### Point defects in crystals that contain phosphorus compared by maximum gap near the Fermi level and outward shift of the neighbours

For 8 point defects in crystals that contain phosphorus we give the maximum gap near the Fermi level and outward shift of the neighbours. All values were computed with GFN1-xTB using tblite 0.8.0.

<table>
<tr><th>crystal</th><th>crystal structure</th><th>defect</th><th>max. gap near the Fermi level (eV)</th><th>mean outward shift of neighbours (Å)</th></tr>
<tr><td>B3PN2</td><td>Cm</td><td>B-on-P antisite (site 2 of 2), cell of 36 atoms</td><td>2.36</td><td>-0.18</td></tr>
<tr><td>B3AsP2</td><td>P3m1</td><td>B vacancy (next to 1 As and 3 P), cell of 23 atoms</td><td>1.09</td><td>-0.16</td></tr>
<tr><td>GaB3P4</td><td>P-43m</td><td>Ga vacancy, cell of 31 atoms</td><td>0.33</td><td>-0.51</td></tr>
<tr><td>B6AsP5</td><td>Cm</td><td>As-on-P antisite (site 5 of 5), cell of 36 atoms</td><td>1.89</td><td>0.04</td></tr>
<tr><td>BP</td><td>–</td><td>B-on-P antisite, sheet, cell of 32 atoms</td><td>0.70</td><td>-0.19</td></tr>
<tr><td>B5AsP2N2</td><td>Cm</td><td>P-on-B antisite (site 3 of 5), cell of 40 atoms</td><td>1.61</td><td>0.20</td></tr>
<tr><td>B2PN</td><td>P3m1</td><td>N vacancy, cell of 35 atoms</td><td>0.90</td><td>-0.42</td></tr>
<tr><td>B4PN3</td><td>P-43m</td><td>P-on-N antisite, cell of 64 atoms</td><td>4.14</td><td>0.24</td></tr>
</table>

There is a general tendency for the maximum gap near the Fermi level to increase with the outward shift of the neighbours. Compare the P-on-B antisite in B5AsP2N2 with the B-on-P antisite in B3PN2: the outward shift of the neighbours is 0.20 Å and -0.18 Å respectively, so the P-on-B antisite in B5AsP2N2 has the larger outward shift of the neighbours, yet its maximum gap near the Fermi level is smaller (1.61 eV against 2.36 eV). At 4.14 eV, the maximum gap near the Fermi level of the P-on-N antisite in B4PN3 is the largest in the table. That of the Ga vacancy in GaB3P4, 0.33 eV, is the smallest. The 4 crystals that contain nitrogen have a mean maximum gap near the Fermi level of 2.25 eV. The others average 1.00 eV.